### Films that contain oxygen and their electron affinity, minimum direct gap and ionisation energy

For 18 films that contain oxygen, electron affinity, minimum direct gap and ionisation energy were calculated with VASP at the TASK level, and the results are collected below. As input, the calculations used structures previously relaxed with HSE06.

```
crystal          crystal structure    film  electron affinity (eV)  minimum direct gap (eV)  ionisation energy (eV)
Ba3ZnN2O(110)               P4/mmm  14.4 Å                     0.6                      1.3                   1.881
MgNiO3(0001)                   R-3  13.5 Å                     5.4                      1.3                   6.669
In2O3(11-20)                  R-3c  11.0 Å                     4.8                      1.9                   6.637
SnO2(101)                   rutile   5.3 Å                     5.4                      2.1                   7.476
TaNO(100)                   P2_1/c  14.7 Å                     4.4                      2.5                   6.879
SrGeTeO6(11-20)               P312  10.2 Å                     3.9                      3.2                   7.072
ScVO4(001)                  I4_1/a  13.2 Å                     4.9                      3.2                   8.168
ZnMoO4(110)                   P2/c  10.8 Å                     5.2                      3.4                   8.385
NbAlO4(010)               P2_12_12   9.9 Å                     3.3                      3.4                   6.721
TiO2(101)                 I4_1/amd  14.0 Å                     4.4                      3.8                   7.752
Sr2SnO4(110)                  Cmce  13.0 Å                     1.2                      4.1                   5.266
GaHO2(010)                    Pnma   7.4 Å                     2.4                      4.4                   6.819
ScTaO4(110)                   P2/c  11.0 Å                     2.2                      4.5                   6.634
MgGeO3(10-11)                  R-3  16.4 Å                     1.5                      4.5                   6.044
Sr3Al2O6(101)               I4/mmm   3.7 Å                     0.3                      4.7                   4.753
ZrGeO4(101)                 I4_1/a   4.4 Å                     2.5                      4.8                   7.219
GaSiO3(11-20)                P-31m   7.0 Å                     2.7                      4.9                   7.618
HfO2(101)                 P4_2/nmc  14.6 Å                     1.3                      5.7                   6.894
```

With some exceptions, the crystals whose electron affinity is larger also show a higher ionisation energy. Against this trend, MgNiO3(0001) has a larger electron affinity than GaSiO3(11-20) (5.4 eV and 2.7 eV), but its ionisation energy of 6.669 eV is lower than the 7.618 eV of GaSiO3(11-20). In the comparison of In2O3(11-20) with ZrGeO4(101), we found a further exception. Here In2O3(11-20) has the larger electron affinity (4.8 eV versus 2.5 eV for ZrGeO4(101)), and still its ionisation energy is lower (6.637 eV versus 7.219 eV). For ionisation energy, the range runs from 1.881 eV for Ba3ZnN2O(110) up to 8.385 eV for ZnMoO4(110).